Using VASP 6.6.1 at the rev-vdW-DF2 level, the band gap and mean nearest-neighbour distance were worked out for 15 crystals that contain oxygen, as the table shows.

| crystal | band gap (eV) | mean nearest-neighbour distance (Å) |
|---|---|---|
| Sc6Ga2O (Fm-3m) | 0.00 | 2.37 |
| SnPb3O4 (P4mm) | 1.04 | 2.30 |
| CdSn5O6 (Cmm2) | 0.00 | 2.21 |
| MgSn5O6 (P4mm) | 0.69 | 2.18 |
| SnPbO2 (Cmc2_1) | 1.46 | 2.17 |
| ZnCdO2 (Pmmm) | 0.00 | 2.14 |
| TiClO (Pmmn) | 0.00 | 2.14 |
| LaFeO3 (P4mm) | 0.66 | 2.04 |
| PbTiO3 (Amm2) | 1.90 | 2.00 |
| MgGe3O4 (Amm2) | 1.24 | 1.99 |
| VSbO3 (P4mm) | 0.00 | 1.99 |
| ZnGeO2 (Pnma) | 1.02 | 1.99 |
| CuO2 (Cmcm) | 0.00 | 1.96 |
| WSnO5 (Pmma) | 0.00 | 1.90 |
| FeO4 (C2/c) | 0.68 | 1.61 |

MgSn5O6 and SnPbO2 had nearly the same mean nearest-neighbour distance, 2.18 Å and 2.17 Å, but clearly different band gaps: 0.69 eV and 1.46 eV. Across these crystals, the mean nearest-neighbour distance and the band gap appeared to vary independently. For the 3 crystals that contain lead, the average band gap was 1.47 eV. The remaining crystals averaged 0.36 eV.